### Results for crystals that contain sodium: effective hole mass, band gap and volume per atom

The table lists effective hole mass, band gap and volume per atom for 12 crystals that contain sodium. We compute all values with AM05 in SIESTA.

```
crystal     structure  hole mass (mₑ)  band gap (eV)  volume per atom (Å³)
NaAsTeSe         P3m1             0.2          0.592                  34.4
NaAlCd2Te4      I-42m             0.3          1.273                  34.2
NaCaLaBr6        P312             1.1          3.701                  33.0
NaAl2AgTe4        I-4             0.4          1.575                  32.5
NaLiHgTe2       P-4m2             0.2          0.464                  30.1
NaS             P-62m             1.0          0.755                  23.0
NaAgS            Cmcm             0.5          1.693                  21.0
NaAuO2           Cmcm             2.1          0.922                  15.5
Na4SiGeO6          Cm             3.8          3.313                  13.7
NaTiAgO3         C2/c             1.9          1.066                  13.4
NaLiLu2O4       I-4m2             0.9          3.988                  12.3
NaLiTa2O6          R3             2.5          3.256                  11.4
```

- Among these crystals, 5 contain oxygen. Their effective hole mass averages 2.2 mₑ, while the rest average 0.5 mₑ.
- We see a general tendency for a larger effective hole mass to go with a smaller volume per atom.
- Not every pair follows the pattern. For NaCaLaBr6 and NaAgS, the effective hole masses are 1.1 mₑ and 0.5 mₑ, so NaCaLaBr6 has the larger effective hole mass, yet the volumes per atom are 33.0 Å³ and 21.0 Å³, and the volume per atom of NaCaLaBr6 is the larger one.

Whether each of these crystals can actually be made does not follow from the calculations, and some are known only on paper.